### Crystals of space group P4/nmm that contain germanium compared by lattice parameter a, density and formation energy

This table holds lattice parameter a, density and formation energy for 9 crystals of space group P4/nmm that contain germanium. The values come from r2SCAN calculations in VASP.

| crystal | a (Å) | density (g/cm³) | formation energy (eV/atom) |
|---|---|---|---|
| CoSiGe | 3.831 | 6.5 | -0.2012 |
| LiAlGe | 4.031 | 3.3 | -0.2885 |
| TaPdGe | 3.874 | 11.8 | -0.1992 |
| NaBe2Ge2 | 3.868 | 4.0 | 0.0302 |
| NiSiGe | 3.900 | 6.3 | -0.2167 |
| NaAlGe | 4.144 | 3.2 | -0.2668 |
| Cu2Ge | 3.698 | 8.1 | 0.0764 |
| KAlGe | 4.286 | 3.0 | -0.2771 |
| PdWGe | 3.807 | 12.5 | 0.0624 |

Cu2Ge has the highest formation energy in the table (0.0764 eV/atom), and LiAlGe has the lowest (-0.2885 eV/atom). Crystals with a higher formation energy mostly have a smaller lattice parameter a. TaPdGe runs against this: its formation energy is higher than that of CoSiGe (-0.1992 eV/atom against -0.2012 eV/atom), but its lattice parameter a is larger (3.874 Å against 3.831 Å). Averaged over the 3 crystals that contain aluminium, the formation energy is -0.2775 eV/atom. The remaining crystals average -0.0747 eV/atom.